Using MACE at the MACE-MPA-0+D3(BJ) level, I obtained the density, formation energy and lattice parameter a for 6 crystals of space group P-43m that contain arsenic, as tabulated below.

```
crystal	density (g/cm³)	formation energy (eV/atom)	a (Å)
Ti4Co4Sb3As	7.5	-0.7185	5.768
GaIn3As4	5.4	-0.2027	6.021
Ga4SbAs3	5.4	-0.2464	5.784
In4As3P	5.3	-0.1826	6.070
Al4Sb3As	4.2	-0.1487	6.012
Al4AsP3	2.8	-0.5425	5.494
```

Crystals with a higher formation energy tend to have a larger lattice parameter a as well. Compare Al4Sb3As and GaIn3As4. The formation energy of Al4Sb3As is higher (-0.1487 eV/atom against -0.2027 eV/atom), but its lattice parameter a is smaller (6.012 Å against 6.021 Å), contrary to the tendency. At the upper end of the lattice parameter a values lies In4As3P with 6.070 Å. At the lower end lies Al4AsP3 with 5.494 Å.